The table gives calculated values for 9 crystals of space group P2_1/c. It shows the volume per atom, band gap, density and formation energy. We used PBEsol in GPAW for all of them.

```
crystal  volume per atom (Å³)  band gap (eV)  density (g/cm³)  formation energy (eV/atom)
Al9Pt2                  16.36            0.0            5.840                      -0.468
MnIrS4                  13.83            0.0            7.514                      -0.664
LiScTe4                 27.85            0.0            5.587                      -0.715
IrRuO4                   9.42            0.0           10.500                      -0.955
BiSbO4                  14.67            1.5            7.448                      -1.325
ZrHfS4                  21.60            0.3            5.098                      -1.501
HfGeO4                  10.96            2.5            7.960                      -2.562
HfSnO4                  12.36            2.6            8.087                      -2.606
HfSiO4                  10.05            3.0            7.451                      -2.991
```

Crystals with a higher density mostly have a smaller volume per atom. This is a trend, not a strict rule. HfSnO4 and HfSiO4 go against this trend. The density of HfSnO4 is higher (8.087 g/cm³ against 7.451 g/cm³). But its volume per atom is larger (12.36 Å³ against 10.05 Å³). HfSnO4 is denser than HfSiO4 even with its larger volume per atom. This comes from the heavier atoms of HfSnO4. Their mean mass is 60.20 u, while for HfSiO4 it is 45.10 u. LiScTe4 has the largest volume per atom in the table, at 27.85 Å³. IrRuO4 has the smallest volume per atom, at 9.42 Å³. In the series HfSiO4 10.05 Å³, HfGeO4 10.96 Å³, HfSnO4 12.36 Å³, one element moves down its group. The volume per atom goes up every time.